Computed density of states near the Fermi level and basal-plane Drude plasma energy for crystals of three elements

Using the unnamed code, r2SCAN calculations were carried out for 14 crystals of three elements. The table holds their calculated density of states near the Fermi level and basal-plane Drude plasma energy.

```
crystal   structure  DOS within 0.2 eV of the Fermi level (states/eV per atom)  basal-plane Drude plasma energy (eV)
CuAg2Sn       I-4m2                                                       0.24                                  6.93
Ru3WSi2      P4/mmm                                                       0.33                                  6.59
MoSi2C3        P3m1                                                       0.22                                  2.90
AlRu3Mo2     P4/mmm                                                       0.86                                  7.38
TiAl2Ru3     P4/mmm                                                       0.62                                  6.28
HfTaC2         R-3m                                                       0.26                                  6.35
In2AuPd2       P3m1                                                       0.37                                  7.19
Ta2NbC3       P-3m1                                                       0.31                                  7.68
HfNbC2         R-3m                                                       0.30                                  5.75
HfTiSi       P4/nmm                                                       0.78                                  4.34
HfTiN2       P4/mmm                                                       0.40                                  7.92
TaW2Mo         P4mm                                                       0.40                                  7.12
Ti2CO          R-3m                                                       0.41                                  6.60
SrPd2Ge2     I4/mmm                                                       0.52                                  5.36
```

The density of states near the Fermi level was highest for AlRu3Mo2, with 0.86 states/eV per atom, and lowest for MoSi2C3, with 0.22 states/eV per atom. Sorting by the density of states near the Fermi level did not bring the basal-plane Drude plasma energy into any clear order here. Averaged over the 3 crystals that contain ruthenium, the density of states near the Fermi level was 0.60 states/eV per atom, against 0.38 states/eV per atom for the rest.